This table gathers calculated values of minimum direct gaps for 8 crystals that contain tellurium. The calculations used LDA and were run in GPAW 26.7.0. The crystal structures were relaxed beforehand with r2SCAN+rVV10. Mean atomic masses are taken from the chemical formulas rather than from the calculations.

| crystal | mean atomic mass (u) | minimum direct gap (eV) |
|---|---|---|
| Pb4TeSe2S (Pm) | 143 | 0.32 |
| W4Te7Se (Cm) | 142 | 0.88 |
| W4Te7Se (P3m1) | 142 | 0.61 |
| PbPTe3 (R-3) | 124 | 0.97 |
| GeSnSb4Te8 (C2/m) | 121 | 0.26 |
| IrTe6Br3 (R-3c) | 120 | 1.12 |
| AlGeTe3 (P-31m) | 96 | 0.99 |
| Mo2TeSe3 (P3m1) | 93 | 1.01 |

The mean atomic mass and the minimum direct gap broadly move in opposite directions: where the mean atomic mass is higher, the minimum direct gap is mostly smaller. Compare W4Te7Se (Cm) and GeSnSb4Te8: the mean atomic mass is higher for W4Te7Se (Cm) (142 u against 121 u), while the minimum direct gap of W4Te7Se (Cm) is larger (0.88 eV against 0.26 eV).